## How point defects in crystals that contain oxygen compare in change in volume per atom, gap between filled and empty levels and distance to the site's neighbours

Using r2SCAN as implemented in the unnamed plane-wave code, we computed the change in volume per atom, gap between filled and empty levels and distance to the site's neighbours of 11 point defects in crystals that contain oxygen, and the table shows them side by side.

```
crystal   crystal structure                      defect  change in volume (%)  gap between filled and empty levels (eV)  mean distance to neighbours (Å)
Ta2O5                  Pmmn                      25% Sb                −0.585                                     2.049                           1.9769
Cu2O                  Pn-3m                    12.5% Be                −7.500                                     0.000                           1.5394
LuVO4                I4_1/a                    3.12% Se                 3.277                                     1.464                           2.2204
CaTa4O11             P6_322  Nb-doped, cell of 32 atoms                 0.051                                     3.845                           1.9922
ZnO               rock salt                     6.25% Y                 4.839                                     0.000                           2.2419
In2O3                  R-3c   H-doped, cell of 40 atoms                 0.976                                     0.000                           2.3269
CaGe2O5                Pbam  Se-doped, cell of 32 atoms                 6.122                                     1.771                           2.2974
LiNbO2             P6_3/mmc   W-doped, cell of 32 atoms                −0.523                                     0.000                           2.1140
Ag2O                  Pn-3m                     12.5% F                 2.997                                     0.000                           2.2127
ZrO2                 P2_1/c                    6.25% Lu                 0.766                                     0.000                           2.2395
BaCu2O2            I4_1/amd  Se-doped, cell of 30 atoms                 3.889                                     1.694                           2.2477
```

As a rule, though not without exceptions, the distance to the site's neighbours is larger where the change in volume per atom is larger. The rule does not hold for every pair. ZnO with 6.25% Y has a larger change in volume per atom than H-doped In2O3 (4.839 % against 0.976 %), yet a smaller distance to the site's neighbours (2.2419 Å against 2.3269 Å). Cu2O with 12.5% Be has the smallest change in volume per atom in the set, −7.500 %, while that of Se-doped CaGe2O5 is the largest, at 6.122 %.